r2SCAN calculations in VASP supply the elastic constant C33, longitudinal speed of sound and effective hole mass for the 17 crystals of four elements of this table.

```
crystal             C33 (GPa)  longitudinal speed of sound (km/s)  hole mass (mₑ)
Cd4TeSe2S (P-42m)        62.7                               3.612           0.248
Sc2AgAsSe2 (I-4m2)       55.8                               3.899           0.965
MgSnPbSe3 (P3m1)         90.7                               3.901           0.182
AlGaIn2Sb4 (P-4m2)       74.7                               4.019           0.073
MgCd3Se2S2 (R3m)         90.6                               4.117           0.382
Al2GaInSb4 (P-4m2)       80.6                               4.318           0.128
Al2AgAsSe2 (I-4m2)       91.1                               4.591           0.401
Ga2CdGeAs4 (I-42m)       97.8                               4.677           0.084
ScCdPS (R3m)             99.7                               4.793           1.790
AlGaAg2S4 (I-42m)       103.0                               4.815           0.538
In2CdSnP4 (I-42m)        94.3                               4.843           0.170
LaAlPbO4 (I4mm)         214.8                               5.384           0.644
AlCdPS (R3m)            149.0                               5.654           0.375
TaPbNO2 (P4/mmm)        406.1                               5.904           0.339
GaB2SbAs2 (P3m1)        236.2                               5.982           0.176
ZrTiPb2O6 (P4/mmm)      326.5                               6.152           0.472
Al4GaAs3P2 (I-4m2)      126.7                               6.448           0.279
```

Of the crystals listed, Al4GaAs3P2 has the highest longitudinal speed of sound, at 6.448 km/s, and Cd4TeSe2S the lowest, at 3.612 km/s. The longitudinal speed of sound and the elastic constant C33 mostly rise together across the table. Al4GaAs3P2 has a higher longitudinal speed of sound than TaPbNO2 (6.448 km/s against 5.904 km/s). Its elastic constant C33, at 126.7 GPa, is nevertheless lower than the 406.1 GPa of TaPbNO2. The longitudinal speed of sound hardly separates TaPbNO2 from GaB2SbAs2 (5.904 km/s against 5.982 km/s), while the elastic constant C33 does (406.1 GPa against 236.2 GPa). Averaged over the 5 crystals that contain selenium, the longitudinal speed of sound is 4.024 km/s, against 5.249 km/s for the rest.